# A table of band gap and mean nearest-neighbour distance for films that contain chlorine

Here we summarize PBEsol calculations in the unnamed code of the band gap and mean nearest-neighbour distance for 11 films that contain chlorine.

```
crystal           crystal structure                               film  band gap (eV)  mean nearest-neighbour distance (Å)
Ge3Sn3Cl2(10-10)                  –  11 Å, H-capped, Cl at the surface           0.00                               2.4114
CsCl(110)                 CsCl type                              5.8 Å           4.46                               3.4200
Si3SnCl(100)                      –  13 Å, H-capped, Cl at the surface           0.68                               2.2990
Na2Ag3Cl5(010)                 C2/m                              3.9 Å           2.68                               2.4737
CsCrCl3(010)                   C2/m                              7.1 Å           0.28                               2.5620
Ca2NCl(11-20)                  R-3m                              7.2 Å           1.29                               2.3865
CsCuBrCl2(100)                 Cmcm                             14.5 Å           0.00                               2.6448
LiCl(110)                 rock salt                             19.7 Å           5.20                               2.4659
GaCl2(001)                     Pnna                              4.7 Å           4.00                               2.2922
Na2MnCl4(010)                  Pbam                             17.6 Å           1.82                               2.5530
RbKSbCl6(111)                     –             12 Å, K at the surface           0.00                               2.7046
```

In this table, CsCl(110) has the largest mean nearest-neighbour distance, at 3.4200 Å, and GaCl2(001) the smallest, at 2.2922 Å. In this table there is no clear relation between the mean nearest-neighbour distance and the band gap. For Na2Ag3Cl5(010) and LiCl(110), the mean nearest-neighbour distance hardly differs (2.4737 Å against 2.4659 Å), whereas the band gap does (2.68 eV against 5.20 eV).